**Calculated work function and density of states near the Fermi level of films with (100) faces**

For 11 films with (100) faces we list here the work function and density of states near the Fermi level, which were obtained from calculations with RPBE, carried out in SIESTA 5.4.2. The crystal structures used here had been relaxed beforehand with PBE.

| crystal | crystal structure | film | work function (eV) | DOS within 0.2 eV of the Fermi level (states/eV per atom) |
|---|---|---|---|---|
| Ge5C(100) | Imm2 | 5.7 Å | 4.566 | 0.4 |
| V2CoRuSi2(100) | Pmn2_1 | 3.7 Å | 4.382 | 1.0 |
| Ni2CuSn(100) | Ama2 | 6.5 Å | 4.357 | 0.7 |
| Ta5Si2As3(100) | – | 9 Å, Si at the surface | 4.211 | 0.7 |
| TaNbAsP(100) | Imm2 | 5.1 Å | 4.202 | 0.8 |
| Pt6Si3GeSn2(100) | – | 8 Å, Sn at the surface | 4.085 | 0.4 |
| IrRu2(100) | Immm | 8.1 Å | 3.906 | 1.4 |
| YNi2B2C(100) | I4/mmm | 3.5 Å | 3.824 | 0.6 |
| HfTiSi2Ge2(100) | C2 | 8.8 Å | 3.813 | 0.5 |
| Nb2CN(100) | C2/m | 20.0 Å | 3.116 | 0.4 |
| Ti4CS(100) | I-4m2 | 6.7 Å | 2.941 | 0.8 |

In this table the density of states near the Fermi level does not follow the work function in any evident manner. A mean density of states near the Fermi level of 0.4 states/eV per atom is found for the 3 crystals that contain germanium, and of 0.8 states/eV per atom for the rest.